# Computed formation energy and band gap of crystals of space group R3 that contain arsenic

Each row of the table is one of 6 crystals of space group R3 that contain arsenic, and the columns give the formation energy and band gap. All values come from calculations with PBEsol, run in VASP 6.6.1.

<table>
<tr><th>crystal</th><th>formation energy (eV/atom)</th><th>band gap (eV)</th></tr>
<tr><td>Li2SbAsO6</td><td>−1.7276</td><td>3.18</td></tr>
<tr><td>CsZnAs3O6</td><td>−1.3611</td><td>2.84</td></tr>
<tr><td>CsCdAs3O6</td><td>−1.3064</td><td>2.49</td></tr>
<tr><td>CsHgAs3O6</td><td>−1.1825</td><td>1.51</td></tr>
<tr><td>V3Al3As8</td><td>0.1076</td><td>0.00</td></tr>
<tr><td>GaIn6As7</td><td>−0.2083</td><td>0.00</td></tr>
</table>

- The formation energy ranges from −1.7276 eV/atom for Li2SbAsO6 to 0.1076 eV/atom for V3Al3As8.
- As a general tendency, the formation energy is lower where the band gap is larger.
- The series CsZnAs3O6 −1.3611 eV/atom, CsCdAs3O6 −1.3064 eV/atom, CsHgAs3O6 −1.1825 eV/atom replaces one element by the next heavier member of its group each time. The formation energy increases at each step.